**The mean nearest-neighbour distance and bulk modulus of crystals with the zinc-blende structure from calculations**

For 13 crystals with the zinc-blende structure, we compute the mean nearest-neighbour distance and bulk modulus with SevenNet-0, using SevenNet, and collect the results in the table below.

```
crystal  mean nearest-neighbour distance (Å)  bulk modulus (GPa)
LaAs                                   2.937               51.88
MgTe                                   2.819               35.26
CdSe                                   2.690               44.97
MgSe                                   2.597               47.85
CdS                                    2.573               50.95
BeTe                                   2.454               57.35
CdO                                    2.229               87.77
InN                                    2.190              115.74
HfC                                    2.184              162.46
MgO                                    2.000              110.85
GaN                                    1.968              183.44
AlN                                    1.905              201.60
BN                                     1.567              373.94
```

LaAs has the largest mean nearest-neighbour distance in the table (2.937 Å), and BN has the smallest mean nearest-neighbour distance (1.567 Å). The mean nearest-neighbour distance and the bulk modulus mostly move in opposite directions: a larger mean nearest-neighbour distance usually comes with a lower bulk modulus.

Compared with CdSe, LaAs goes against the trend. It has a larger mean nearest-neighbour distance, 2.937 Å instead of 2.690 Å, and still its bulk modulus of 51.88 GPa is higher than the 44.97 GPa of CdSe. We see a steady rise of the mean nearest-neighbour distance along BN 1.567 Å, AlN 1.905 Å, GaN 1.968 Å, InN 2.190 Å, where each step swaps one element for the next heavier member of its group.